**Results for films that contain antimony: surface energy, mean nearest-neighbour distance and band gap**

The table lists 9 films that contain antimony with their surface energy, mean nearest-neighbour distance and band gap. All values were calculated with PBEsol in the unnamed plane-wave code.

| crystal | crystal structure | film | surface energy (J/m²) | mean nearest-neighbour distance (Å) | band gap (eV) |
|---|---|---|---|---|---|
| Cs3K2AgSb2(10-10) | R-3m | 8.9 Å | 0.36 | 3.201 | 0.000 |
| NaCdSb(010) | Pnma | 7.1 Å | 0.44 | 2.941 | 0.439 |
| InAu3Sb2(100) | I4/mmm | 4.0 Å | 0.56 | 2.658 | 0.000 |
| AlGa4Sb5(11-20) | R3m | 8.7 Å | 0.56 | 2.641 | 0.564 |
| Ga3InSbAs3(010) | Cm | 6.2 Å | 0.59 | 2.497 | 0.162 |
| Al2GaBSb2As2(010) | Cm | 6.0 Å | 0.70 | 2.317 | 0.000 |
| SrCu2Sb2(100) | P4/nmm | 6.8 Å | 0.70 | 2.725 | 0.000 |
| BeSnSb2(110) | I-42d | 14.9 Å | 0.72 | 2.519 | 0.000 |
| ScNiSb(110) | half-Heusler | 6.4 Å | 1.60 | 2.531 | 0.000 |

Crystals with a higher surface energy mostly have a smaller mean nearest-neighbour distance. ScNiSb(110) and Al2GaBSb2As2(010) go against this. ScNiSb(110) has a higher surface energy (1.60 J/m² against 0.70 J/m²), yet its mean nearest-neighbour distance is larger (2.531 Å against 2.317 Å). The surface energy is highest for ScNiSb(110) (1.60 J/m²) and lowest for Cs3K2AgSb2(10-10) (0.36 J/m²).